**Table of band gaps for crystals that contain selenium**

The band gaps listed here for 9 crystals that contain selenium are calculated values (r2SCAN, VASP). Structures were relaxed beforehand with PBEsol. Mean atomic masses come from the chemical formulas, not from the calculations.

| crystal | mean atomic mass (u) | band gap (eV) |
|---|---|---|
| ZnCdHgSe3 (C222_1) | 103 | 0.608 |
| Zn6Te5Se (P3m1) | 92 | 1.224 |
| Ba2ZrHfSe6 (P-3m1) | 102 | 0.000 |
| GeSeS (C2) | 61 | 2.012 |
| Ge4SeS3 (Pm-3m) | 58 | 0.000 |
| NbSe2F (P4/mmm) | 67 | 0.000 |
| Ir2Se3 (Pbcn) | 124 | 0.335 |
| Cd4Se3S (Cm) | 90 | 1.229 |
| SiPb2Se4 (P2_1/c) | 108 | 1.831 |

No pattern connecting band gap and mean atomic mass emerges from this table.